# Calculated band gaps across crystals of space group Cm

Calculations with HSE06@PBE in GPAW 26.7.0 supplied the band gaps shown here for 10 crystals of space group Cm. Geometries come from an earlier relaxation with PBE. Only the formula is needed for the mean atomic mass, so it is not a result of the calculations.

```
crystal	mean atomic mass (u)	band gap (eV)
Si3Ge13	64.3	0.698
SrSiGe2S5	46.8	1.508
MgSn5O6	59.5	1.739
Zn4CdO5	45.4	1.917
Al2Ga3InP6	47.0	2.183
Al4As3F3	39.0	2.735
AlGa5N6	38.3	3.310
Cs2Sn4Br5Cl5	82.3	3.800
HfIn2SiO7	49.8	4.213
LuY3O6	53.8	5.987
```

Values of band gap range from 0.698 eV for Si3Ge13 up to 5.987 eV for LuY3O6. Comparing band gap with mean atomic mass across the entries reveals no clear pattern.